### Results for point defects in crystals that contain zinc: substitution energy and maximum gap near the Fermi level

The following 14 point defects in crystals that contain zinc were calculated with PBE in VASP 6.6.1. The table gives their substitution energy and maximum gap near the Fermi level.

| crystal | crystal structure | defect | substitution energy (eV) | max. gap near the Fermi level (eV) |
|---|---|---|---|---|
| Zn3CdO4 | R3m | Li-doped, cell of 32 atoms | 0.5 | 0.42 |
| Zn6SeS5 | P3m1 | Al-doped, cell of 36 atoms | 0.9 | 1.24 |
| ZnPt3O6 | Cmmm | Co-doped, cell of 40 atoms | -1.2 | 0.55 |
| Mg3ZnO4 | R-3m | H-doped, cell of 72 atoms | 6.4 | 3.13 |
| Zn2Al3GaO8 | R-3m | Cu-doped, cell of 28 atoms | 2.6 | 2.31 |
| Zn2Cd2Te3Se | R3m | S-doped, cell of 32 atoms | 0.1 | 0.40 |
| MgZnSe2 | R3m | Ag-doped, cell of 28 atoms | 2.0 | 1.42 |
| ZnS | P6_3mc | Cl-doped, cell of 48 atoms | 1.6 | 1.69 |
| Zn2SeS | P-4m2 | In-doped, cell of 32 atoms | 1.5 | 1.14 |
| MgZn2O3 | P3m1 | Y-doped, +0.75% biaxial strain in the (0001) plane, cell of 24 atoms | -0.5 | 1.03 |
| Zn5Te3Se2 | R3m | Al-doped, cell of 30 atoms | 1.0 | 0.74 |
| ZnSe | zinc blende | Li-doped, cell of 32 atoms | 0.1 | 1.31 |
| MgZn3O4 | Amm2 | Fe-doped, cell of 32 atoms | 1.2 | 0.71 |
| ZnCd2SeS2 | P3m1 | Ga-doped, cell of 24 atoms | 0.9 | 0.26 |

In general, a higher substitution energy goes with a larger maximum gap near the Fermi level in this table. Compare Fe-doped MgZn3O4 and Li-doped ZnSe: the substitution energy is 1.2 eV for Fe-doped MgZn3O4 and 0.1 eV for Li-doped ZnSe, so Fe-doped MgZn3O4 has the higher substitution energy. Its maximum gap near the Fermi level is nevertheless smaller, at 0.71 eV against 1.31 eV.